**Results for crystals of space group R-3m: degree of spin polarisation near the Fermi level and density of states near the Fermi level**

Calculated quantities: degree of spin polarisation near the Fermi level and density of states near the Fermi level. Set: 8 crystals of space group R-3m. Method: PBE. Program: VASP. The column for mean atomic mass is derived from the composition alone.

| crystal | degree of spin polarisation (%) | DOS within 0.2 eV of the Fermi level (states/eV per atom) | mean atomic mass (u) |
|---|---|---|---|
| MnAl2B6 | 81.54 | 0.3 | 19.3 |
| LiMnO2 | 92.84 | 0.7 | 23.5 |
| Mn2AlInCo4 | 52.93 | 0.7 | 60.9 |
| CoCu3 | 49.40 | 0.6 | 62.4 |
| Fe4Ni2Pt | 72.61 | 1.1 | 76.5 |
| GdYP2 | 26.07 | 0.1 | 77.0 |
| Co2Ag3 | 69.29 | 0.9 | 88.3 |
| GdY | 19.60 | 1.8 | 123.1 |

Degree of spin polarisation near the Fermi level and mean atomic mass tend to move in opposite directions in this table. The tendency does not hold for Fe4Ni2Pt compared with Mn2AlInCo4. Although the degree of spin polarisation near the Fermi level of Fe4Ni2Pt is higher (72.61 % against 52.93 %), its mean atomic mass, 76.5 u, is higher than the 60.9 u of Mn2AlInCo4. The comparison of Co2Ag3 with CoCu3 gives a further deviation. Although the degree of spin polarisation near the Fermi level of Co2Ag3 is higher (69.29 % against 49.40 %), the mean atomic mass of Co2Ag3 is higher (88.3 u against 62.4 u). For the subset of 3 crystals that contain manganese, the average degree of spin polarisation near the Fermi level is 75.77 %. The complementary subset averages 47.39 %.